The following values of mean nearest-neighbour distance, band gap and ionisation energy were obtained from PBEsol calculations in the unnamed code for 7 films with (110) faces.

\begin{tabular}{lrrrrr}
\hline
crystal & crystal structure & film & mean nearest-neighbour distance (Å) & band gap (eV) & ionisation energy (eV) \\
\hline
K2SiF6(110) & Fm-3m & 11.4 Å & 1.9373 & 6.968 & 8.3 \\
HfNF(110) & half-Heusler & 16.3 Å & 2.1552 & 3.203 & 5.0 \\
MgZnTe2(110) & I-42d & 15.5 Å & 2.6453 & 2.019 & 5.5 \\
In2PN(110) & Pmc2\_1 & 6.6 Å & 2.1830 & 1.002 & 5.3 \\
GaAlAs2(110) & I-42d & 10.0 Å & 2.4373 & 0.682 & 5.1 \\
AlGa2Sb3(110) & C222\_1 & 11.6 Å & 2.6692 & 0.524 & 4.6 \\
BeSnAs2(110) & I-42d & 11.9 Å & 2.3250 & 0.280 & 4.9 \\
\hline
\end{tabular}

On the whole, a larger band gap goes together with a higher ionisation energy in this table. The tendency does not hold for every pair. For HfNF(110), the band gap is larger than for In2PN(110) (3.203 eV and 1.002 eV), but the ionisation energy is lower (5.0 eV and 5.3 eV). The highest ionisation energy in the table belongs to K2SiF6(110), at 8.3 eV, and the lowest to AlGa2Sb3(110), at 4.6 eV.